# Table of density of states near the Fermi level and density for crystals that contain nitrogen

For each of 9 crystals that contain nitrogen, the density of states near the Fermi level and density were calculated with rev-vdW-DF2 using VASP 6.6.1 and are given in the table below.

| crystal | DOS within 0.2 eV of the Fermi level (states/eV per atom) | density (g/cm³) |
|---|---|---|
| ZrMoN2 (P-3m1) | 0.33 | 8.1 |
| B3SbN4 (P-6m2) | 0.30 | 3.9 |
| AlInBrN (R3m) | 0.20 | 4.6 |
| Al3Sb2N (Immm) | 0.28 | 4.8 |
| AlB4Sb2N3 (Cm) | 0.10 | 4.0 |
| VS6N2 (R3) | 0.43 | 3.1 |
| AlPN2 (Pmma) | 0.25 | 3.0 |
| PaN (rock salt) | 0.64 | 13.5 |
| GaB3As2N2 (R3m) | 0.03 | 5.1 |

The data give no clear link between the density of states near the Fermi level and the density.

These calculations do not show whether all of these crystals can be made. Some exist only on paper.